**Table of mean nearest-neighbour distance and effective electron mass for crystals that contain caesium**

Mean nearest-neighbour distance and effective electron mass, calculated with LDA in VASP, for 13 crystals that contain caesium. Values are below.

```json
[
  {"crystal": "Cs8Mg4Sb3AsI4 (P1)", "mean nearest-neighbour distance (Å)": 3.123, "electron mass (mₑ)": 0.2},
  {"crystal": "CsPbBr2F (P4/mmm)", "mean nearest-neighbour distance (Å)": 2.859, "electron mass (mₑ)": 0.2},
  {"crystal": "Cs2Hg2Sb2Se3S3 (Cm)", "mean nearest-neighbour distance (Å)": 2.718, "electron mass (mₑ)": 0.2},
  {"crystal": "Cs2Hg2Sb2SeS5 (Cm)", "mean nearest-neighbour distance (Å)": 2.662, "electron mass (mₑ)": 0.2},
  {"crystal": "CsPt2Se3 (R-3m)", "mean nearest-neighbour distance (Å)": 2.614, "electron mass (mₑ)": 0.3},
  {"crystal": "CsRbIn2Br3F3 (R3m)", "mean nearest-neighbour distance (Å)": 2.520, "electron mass (mₑ)": 0.6},
  {"crystal": "CsCaH3 (cubic perovskite)", "mean nearest-neighbour distance (Å)": 2.421, "electron mass (mₑ)": 0.4},
  {"crystal": "Cs2HfF6 (P-3m1)", "mean nearest-neighbour distance (Å)": 2.199, "electron mass (mₑ)": 0.8},
  {"crystal": "Cs2SnF6 (P-3m1)", "mean nearest-neighbour distance (Å)": 2.196, "electron mass (mₑ)": 0.6},
  {"crystal": "CsCaHfNbO6 (F-43m)", "mean nearest-neighbour distance (Å)": 2.170, "electron mass (mₑ)": 0.5},
  {"crystal": "CsZnBAs2O8 (P-1)", "mean nearest-neighbour distance (Å)": 1.716, "electron mass (mₑ)": 0.5},
  {"crystal": "Cs2Zn2B2As3PO16 (P1)", "mean nearest-neighbour distance (Å)": 1.695, "electron mass (mₑ)": 0.6},
  {"crystal": "CsZnBAsPO8 (P1)", "mean nearest-neighbour distance (Å)": 1.677, "electron mass (mₑ)": 0.6}
]
```

Mean nearest-neighbour distance runs from 1.677 Å for CsZnBAsPO8 up to 3.123 Å for Cs8Mg4Sb3AsI4. Mean nearest-neighbour distance and effective electron mass tend to move in opposite directions here. There are exceptions. CsRbIn2Br3F3 is an exception with respect to CsCaHfNbO6. Its mean nearest-neighbour distance is larger (2.520 Å against 2.170 Å), but its effective electron mass is larger (0.6 mₑ against 0.5 mₑ). Cs2HfF6 and CsCaHfNbO6 barely differ in mean nearest-neighbour distance (2.199 Å, 2.170 Å). In effective electron mass they are well apart (0.8 mₑ, 0.5 mₑ).